This covers 14 crystals that contain vanadium. The density, volume per atom and maximum atomic spin moment in the table were all obtained from PBE calculations in GPAW.

| crystal | structure | density (g/cm³) | volume per atom (Å³) | max. spin moment of an atom (μB) |
|---|---|---|---|---|
| Ba2HfVO6 | P4/mmm | 7.198 | 13.843 | 1.0 |
| V2AsPO8 | Amm2 | 3.992 | 11.640 | 1.8 |
| Nb3V3Ga2 | R32 | 7.587 | 15.622 | 0.2 |
| V6AlIn | Pm-3 | 6.322 | 14.691 | 0.3 |
| ScV2IN2 | P-6m2 | 5.856 | 14.261 | 0.4 |
| ZrHfVN3 | P-3m1 | 9.194 | 10.918 | 0.7 |
| V6GaSi | Pm-3 | 6.235 | 13.432 | 0.2 |
| Nb3VN4 | Pm-3m | 7.719 | 10.371 | 1.3 |
| VSn2 | P6_422 | 8.008 | 19.931 | 0.7 |
| Ba2ZrVO6 | P4/mmm | 6.171 | 13.798 | 0.9 |
| VMoN2 | P4/mmm | 7.576 | 9.584 | 0.8 |
| TaNbV2O8 | Pmmm | 6.202 | 11.240 | 1.6 |
| V3Fe3Sn2 | P-6m2 | 7.861 | 14.728 | 2.0 |
| VAlCoCu | P4mm | 6.683 | 12.449 | 0.5 |

Comparing the volume per atom with the density across the table, there is no clear pattern. Density in g/cm³ is 1.6605 times the mean atomic mass (in u) divided by the volume per atom (in Å³). The 4 crystals that contain oxygen have a mean density of 5.891 g/cm³. The rest come to 7.304 g/cm³. Of all the crystals listed, ZrHfVN3 has the highest density and V2AsPO8 the lowest density: 9.194 g/cm³ and 3.992 g/cm³, respectively. Volumes from PBE are typically slightly too large, so the densities are slightly underestimated.